Results for crystals of three elements: band gap, density and effective electron mass

Each row gives band gap, density and effective electron mass for one of 10 crystals of three elements. The values come from r2SCAN calculations in VASP 6.6.1.

```
crystal   structure  band gap (eV)  density (g/cm³)  electron mass (mₑ)
ZnCd2S3       I-4m2          1.763             4.58               0.166
In2Sn2O7      Fd-3m          1.058             7.14               0.181
AlGa3O6         R-3          4.152             5.86               0.294
B5As4P          R3m          1.291             4.81               0.299
TaAuN2         R-3m          0.412            12.58               0.321
Na2HgS2      I4/mmm          1.939             4.01               0.378
Mg2GeO4       P-3m1          4.225             4.02               0.398
Ba3As2S8      P-3m1          1.577             3.86               0.407
K2PbBr6      P4/mnc          0.951             4.13               0.433
RbNaF2       P4/mmm          5.533             3.29               0.551
```

The effective electron mass and the density tend to move in opposite directions in this table. TaAuN2 and ZnCd2S3 go against this tendency. TaAuN2 has the larger effective electron mass of the two (0.321 mₑ against 0.166 mₑ). Yet its density is higher: 12.58 g/cm³ against 4.58 g/cm³. The same happens for K2PbBr6 and Na2HgS2. Of the two, K2PbBr6 has the larger effective electron mass (0.433 mₑ vs. 0.378 mₑ). Its density is still higher (4.13 g/cm³ vs. 4.01 g/cm³). The density ranges from 3.29 g/cm³ for RbNaF2 to 12.58 g/cm³ for TaAuN2.